For 9 crystals of space group Im-3m that contain phosphorus I calculated the density and volume per atom with PBE, using VASP 6.6.1. The results are in the table.

```
crystal,density (g/cm³),volume per atom (Å³)
Sn4P,6,29.1
Ga4P,5,20.6
P3C,4,11.9
SnP4,4,22.2
GeP4,3,18.9
P4C,3,13.4
Si4P,3,17.0
Al4P,2,19.4
Si2P3,1,35.2
```

The density and the volume per atom do not appear to be related in any clear way here. I use density = mean atomic mass / volume per atom, with mass in u and volume in Å³, times 1.6605 for g/cm³. The volume per atom ranges from 11.9 Å³ for P3C to 35.2 Å³ for Si2P3.